Here we give the distance to the site's neighbours, substitution energy and change in volume per atom of 14 zinc-doped crystals. The values come from PBE calculations in GPAW 26.7.0.

```
crystal   crystal structure                                                                 defect  mean distance to neighbours (Å)  substitution energy (eV)  change in volume (%)
Nb2AlC             P6_3/mmc                                             Zn-doped, cell of 32 atoms                            2.995                     0.665                  0.02
Al4CuRh                I422                                             Zn-doped, cell of 24 atoms                            2.979                     0.468                  0.01
Al2Cu                I4/mcm                                             Zn-doped, cell of 24 atoms                            2.948                     0.331                 -0.11
GaTe              NiAs type                                             Zn-doped, cell of 36 atoms                            2.925                     0.114                 -0.88
WSiGe                  I4mm                                             Zn-doped, cell of 27 atoms                            2.691                     0.202                 -0.11
Al2CdTe4                I-4                                             Zn-doped, cell of 35 atoms                            2.673                     1.005                 -0.60
Ga3CoCu                P3m1                                             Zn-doped, cell of 30 atoms                            2.659                     1.151                  2.00
Co4Si3Ge                 R3                                             Zn-doped, cell of 32 atoms                            2.626                     2.185                  1.81
Cu3Pd            Cu3Au type                                             Zn-doped, cell of 32 atoms                            2.616                    -0.019                 -0.41
BaAlGe                P-6m2  Zn-doped, +2.25% biaxial strain in the (0001) plane, cell of 24 atoms                            2.564                    -0.165                 -0.41
GaCuSe2               I-42d                                             Zn-doped, cell of 32 atoms                            2.473                     0.192                 -0.42
AlP             zinc blende                                             Zn-doped, cell of 54 atoms                            2.388                     1.625                 -0.05
RbLi2H3               P-3m1                                             Zn-doped, cell of 24 atoms                            2.198                     1.688                  9.62
BN                 wurtzite                                             Zn-doped, cell of 48 atoms                            1.843                     6.909                  3.45
```

The change in volume per atom ranges from -0.88 % for Zn-doped GaTe to 9.62 % for Zn-doped RbLi2H3. The table shows a trend. When the substitution energy is higher, the change in volume per atom is mostly larger too. Zn-doped WSiGe and Zn-doped Al2CdTe4 are a counterexample. With 1.005 eV against 0.202 eV, Zn-doped Al2CdTe4 has the higher substitution energy. But its change in volume per atom is smaller: -0.60 %, against -0.11 % for Zn-doped WSiGe.

These are neutral defects. The energies are given for atoms exchanged with the pure elements.